**Mean nearest-neighbour distance, maximum zone-centre phonon frequency without LO shift, minimum optical phonon frequency and density for a set of crystals that contain chromium**

Using PET-OMat-S in UPET, we obtained the mean nearest-neighbour distance, maximum zone-centre phonon frequency without LO shift, minimum optical phonon frequency and density of 8 crystals that contain chromium. The table shows them.

```json
[
  {"crystal": "HfCrRuN3 (I4mm)", "mean nearest-neighbour distance (Å)": 2.08, "max. phonon at Γ, no LO shift (cm⁻¹)": 607.0, "min. optical phonon at Γ (cm⁻¹)": -190.95, "density (g/cm³)": 10.0},
  {"crystal": "CaNbCrPbO6 (F-43m)", "mean nearest-neighbour distance (Å)": 2.16, "max. phonon at Γ, no LO shift (cm⁻¹)": 827.4, "min. optical phonon at Γ (cm⁻¹)": -169.62, "density (g/cm³)": 6.4},
  {"crystal": "CrN (NiAs type)", "mean nearest-neighbour distance (Å)": 2.03, "max. phonon at Γ, no LO shift (cm⁻¹)": 646.4, "min. optical phonon at Γ (cm⁻¹)": -123.87, "density (g/cm³)": 6.7},
  {"crystal": "Sr2CrAuO4 (P4/mmm)", "mean nearest-neighbour distance (Å)": 2.25, "max. phonon at Γ, no LO shift (cm⁻¹)": 574.7, "min. optical phonon at Γ (cm⁻¹)": -30.49, "density (g/cm³)": 6.7},
  {"crystal": "CrMoC2 (P6_3/mmc)", "mean nearest-neighbour distance (Å)": 2.09, "max. phonon at Γ, no LO shift (cm⁻¹)": 747.2, "min. optical phonon at Γ (cm⁻¹)": 136.74, "density (g/cm³)": 7.6},
  {"crystal": "CrW3CN3 (Pm)", "mean nearest-neighbour distance (Å)": 2.13, "max. phonon at Γ, no LO shift (cm⁻¹)": 723.7, "min. optical phonon at Γ (cm⁻¹)": 136.87, "density (g/cm³)": 13.7},
  {"crystal": "CrNi5 (Cmmm)", "mean nearest-neighbour distance (Å)": 2.46, "max. phonon at Γ, no LO shift (cm⁻¹)": 285.5, "min. optical phonon at Γ (cm⁻¹)": 177.33, "density (g/cm³)": 8.8},
  {"crystal": "CrCo2 (I4/mmm)", "mean nearest-neighbour distance (Å)": 2.46, "max. phonon at Γ, no LO shift (cm⁻¹)": 274.7, "min. optical phonon at Γ (cm⁻¹)": 180.02, "density (g/cm³)": 8.8}
]
```

The minimum optical phonon frequency is highest for CrCo2, at 180.02 cm⁻¹, and lowest for HfCrRuN3, at -190.95 cm⁻¹. The minimum optical phonon frequency largely follows the mean nearest-neighbour distance. Crystals with a larger mean nearest-neighbour distance mostly show a higher minimum optical phonon frequency. Compare CaNbCrPbO6 with CrMoC2. The mean nearest-neighbour distance of CaNbCrPbO6 is larger, at 2.16 Å against 2.09 Å. But its minimum optical phonon frequency is lower, at -169.62 cm⁻¹ against 136.74 cm⁻¹. Negative entries in the table denote imaginary phonon frequencies. These indicate that the structure is not stable in this form.